Crystals that contain niobium: Drude plasma energy and formation energy

We calculated the Drude plasma energy and formation energy of 8 crystals that contain niobium with r2SCAN in the unnamed plane-wave code, and the table summarizes the results.

```
crystal  structure  Drude plasma energy (eV)  formation energy (eV/atom)
NbW2C3       P-6m2                     3.990                     −0.2387
Nb3C2        P-3m1                     4.286                     −0.6243
Nb3Pd         Cmmm                     6.047                     −0.1799
TiNbCu2       Pmmm                     5.970                      0.0159
TaNbC2      P4/mmm                     7.886                     −0.7152
NbC      rock salt                     7.676                     −0.6929
NbRe2       I4/mmm                     7.813                     −0.0807
NbRhIr2     P4/mmm                     5.644                     −0.6477
```

In this table there is no clear relation between the formation energy and the Drude plasma energy. If we separate out the 4 crystals that contain carbon, their mean formation energy comes to −0.5678 eV/atom, against −0.2231 eV/atom for the rest.